Worked example: width of the top valence band and band gap of crystals that contain phosphorus

Here 11 crystals that contain phosphorus are set out with their width of the top valence band and band gap. None of these figures is measured: each was computed with PBEsol in the unnamed code.

```
crystal     structure  top valence band width (eV)  band gap (eV)
AlPO4             I-4                         0.32            5.8
Rb3P            Fm-3m                         0.37            0.6
Rb2PdP2          Cmcm                         0.61            1.0
CoP2           P2_1/c                         0.86            0.5
CdSiP2   chalcopyrite                         0.91            1.2
ZnSiP2   chalcopyrite                         1.30            1.2
InP             Pm-3n                         1.35            0.7
ZnSnP2   chalcopyrite                         1.47            0.8
ZnGeP2   chalcopyrite                         1.50            1.1
BaCd2P2         P-3m1                         1.72            0.8
AlP       zinc blende                         2.84            1.4
```

In this table there is no clear relation between the width of the top valence band and the band gap. Consider the crystals that differ only in one element taken from the same group: ZnSiP2 1.2 eV, ZnGeP2 1.1 eV, ZnSnP2 0.8 eV. The band gap drops at each step down the group. At one end of the range of band gaps stands AlPO4, with 5.8 eV. At the other end is CoP2, with 0.5 eV.